Table: density and formation energy for crystals of space group Cm that contain phosphorus

The table below lists the density and formation energy of 9 crystals of space group Cm that contain phosphorus, which I calculated with PET-MAD-S 1.6+D3(BJ) in UPET.

```
crystal,density (g/cm³),formation energy (eV/atom)
In4SbAs2P,5.50,-0.30
Al4SbAs2P,3.63,-0.49
AsPBr4N2,3.37,-0.31
Al6Sb3AsP2,3.70,-0.37
Ga4SbAs2P,5.20,-0.37
AlGa2BP4,3.53,-0.42
Al2In2As3P,4.58,-0.48
GaIn4Sb4P,5.58,-0.21
Al3AsP2,2.87,-0.67
```

As a rough rule, the higher the density, the higher the formation energy, with some exceptions. Not every pair fits. For Al2In2As3P and AsPBr4N2 the density is 4.58 g/cm³ and 3.37 g/cm³, the formation energy -0.48 eV/atom and -0.31 eV/atom, so Al2In2As3P has the lower formation energy in spite of its higher density.

Splitting the table into the 5 crystals that contain aluminium and the rest, I find mean values of formation energy of -0.49 eV/atom and -0.30 eV/atom. At one end of the range in formation energy stands GaIn4Sb4P with -0.21 eV/atom, at the other Al3AsP2 with -0.67 eV/atom. The formation energy grows steadily along Al4SbAs2P -0.49 eV/atom, Ga4SbAs2P -0.37 eV/atom, In4SbAs2P -0.30 eV/atom, as the changing element moves down its group.